# Nitrogen interstitials and their gap between filled and empty levels and maximum atomic spin moment

The following table gives the gap between filled and empty levels and maximum atomic spin moment for 16 nitrogen interstitials. Every entry is the result of a PBE calculation performed with VASP 6.6.1.

| crystal | crystal structure | defect | gap between filled and empty levels (eV) | max. spin moment of an atom (μB) |
|---|---|---|---|---|
| InAlN2 | P3m1 | N interstitial, cell of 37 atoms | 0.313 | 0.401 |
| Sc3InN4 | I4/mmm | N interstitial, cell of 33 atoms | 0.000 | 0.236 |
| BN | zinc blende | N interstitial, cell of 33 atoms | 0.000 | 0.274 |
| Al3InN4 | P-43m | N interstitial, cell of 33 atoms | 0.700 | 0.279 |
| AlGaInN3 | P3m1 | N interstitial, cell of 37 atoms | 0.414 | 0.408 |
| Co3O4 | Fd-3m | N interstitial, cell of 29 atoms | 0.000 | 2.339 |
| TiO2 | P4_2/mnm | N interstitial, cell of 25 atoms | 0.831 | 0.409 |
| Ti2N2O | Cmc2_1 | N interstitial, cell of 31 atoms | 0.443 | 0.217 |
| GaN | zinc blende | N interstitial, cell of 33 atoms | 0.000 | 0.359 |
| Li16Nb2N8O | R-3 | N interstitial, cell of 28 atoms | 0.734 | 0.299 |
| AlGaIn2N4 | Pm | N interstitial, cell of 33 atoms | 0.000 | 0.307 |
| Ti5SiN8 | I-4 | N interstitial, cell of 29 atoms | 0.108 | 0.201 |
| SiGe5N8 | I-4 | N interstitial, cell of 29 atoms | 0.228 | 0.326 |
| Ge3N4 | P31c | N interstitial, cell of 29 atoms | 0.767 | 0.318 |
| Al2Ga3InN6 | P3m1 | N interstitial, cell of 37 atoms | 0.428 | 0.409 |
| ScN | I4/mmm | N interstitial, −3% biaxial strain in the (001) plane, cell of 33 atoms | 0.000 | 0.172 |

I have looked for a pattern linking maximum atomic spin moment and gap between filled and empty levels in these data and found none that is clear. The maximum atomic spin moment hardly distinguishes the N interstitial in BN from the N interstitial in Al3InN4, being 0.274 μB and 0.279 μB respectively. Their gap between filled and empty levels does: 0.000 eV for the N interstitial in BN, 0.700 eV for the N interstitial in Al3InN4. The mean maximum atomic spin moment is 0.816 μB for the 4 crystals that contain oxygen and 0.307 μB for all the others.